# Comparing band gap and effective electron mass in crystals that contain indium

We calculated the band gap and effective electron mass of 6 crystals that contain indium with LAK, using VASP 6.6.1. The results are shown in the table below. These calculations did not relax the structures themselves. The structures had already been relaxed with r2SCAN.

| crystal | structure | band gap (eV) | electron mass (mₑ) |
|---|---|---|---|
| K3InCl6 | Fm-3m | 4.65 | 0.478 |
| Sc4InN5 | R-3m | 1.07 | 0.441 |
| Mg3ScAl3In2O12 | Cm | 4.02 | 0.382 |
| ScInN2 | P4/nmm | 1.11 | 0.370 |
| ScAlIn2N4 | I-4 | 2.35 | 0.336 |
| Al3InN4 | Cm | 3.15 | 0.276 |

The band gap spans a range from 1.07 eV for Sc4InN5 up to 4.65 eV for K3InCl6. These are the smallest and largest values in the table. The band gap and the effective electron mass show no clear connection in these results.